**Table of band gaps for crystals of space group P-3m1**

Using r2SCAN as implemented in GPAW, the band gaps of 8 crystals of space group P-3m1 were calculated. The results are shown below. The crystal structures had been relaxed with PBE before these calculations. The column for mean atomic mass needs no calculation, since it follows from the chemical formula.

```
crystal     band gap (eV)  mean atomic mass (u)
Ta2WC3               0.00                 96.96
HfTa2C3              0.00                 96.07
Ru2Ge3               0.00                 84.01
Cs2BaZrS4            0.00                 77.83
NaLiTa2O4            1.92                 56.98
Na2PtC2              0.46                 53.02
ScGa3Cu4O8           1.06                 39.77
K2NaCl3              5.63                 34.59
```

The mean atomic mass and the band gap tend to move in opposite directions: a higher mean atomic mass usually comes with a smaller band gap. Not every pair follows the pattern. For NaLiTa2O4 and Na2PtC2, the mean atomic masses are 56.98 u and 53.02 u, so NaLiTa2O4 has the higher mean atomic mass, yet the band gaps are 1.92 eV and 0.46 eV, and the band gap of NaLiTa2O4 is the larger one.